### Crystals that contain indium: minimum direct gap and volume per atom

For this exercise, 10 crystals that contain indium were calculated with rev-vdW-DF2 in VASP 6.6.1, and the table gives their minimum direct gap and volume per atom.

```json
[
  {"crystal": "InI (Cmcm)", "minimum direct gap (eV)": 1.24, "volume per atom (Å³)": 37.03},
  {"crystal": "InBr3 (P2_1/c)", "minimum direct gap (eV)": 2.19, "volume per atom (Å³)": 34.05},
  {"crystal": "InBr (CsCl type)", "minimum direct gap (eV)": 0.96, "volume per atom (Å³)": 30.73},
  {"crystal": "Ga3In3Te2Se4 (Cm)", "minimum direct gap (eV)": 0.27, "volume per atom (Å³)": 29.63},
  {"crystal": "GaIn3Se4 (Pm)", "minimum direct gap (eV)": 0.17, "volume per atom (Å³)": 28.53},
  {"crystal": "InCl3 (P2_1/c)", "minimum direct gap (eV)": 2.82, "volume per atom (Å³)": 28.34},
  {"crystal": "Ga2InSe3 (Cm)", "minimum direct gap (eV)": 0.35, "volume per atom (Å³)": 26.52},
  {"crystal": "GaInS3 (Cmc2_1)", "minimum direct gap (eV)": 1.65, "volume per atom (Å³)": 22.53},
  {"crystal": "In2Ge2S5 (P-3m1)", "minimum direct gap (eV)": 0.78, "volume per atom (Å³)": 21.44},
  {"crystal": "NbInF8 (Amm2)", "minimum direct gap (eV)": 3.91, "volume per atom (Å³)": 12.74}
]
```

In this set, no crystal has a volume per atom above that of InI (37.03 Å³), and none has one below that of NbInF8 (12.74 Å³). Knowing the volume per atom of a crystal here tells us little about its minimum direct gap.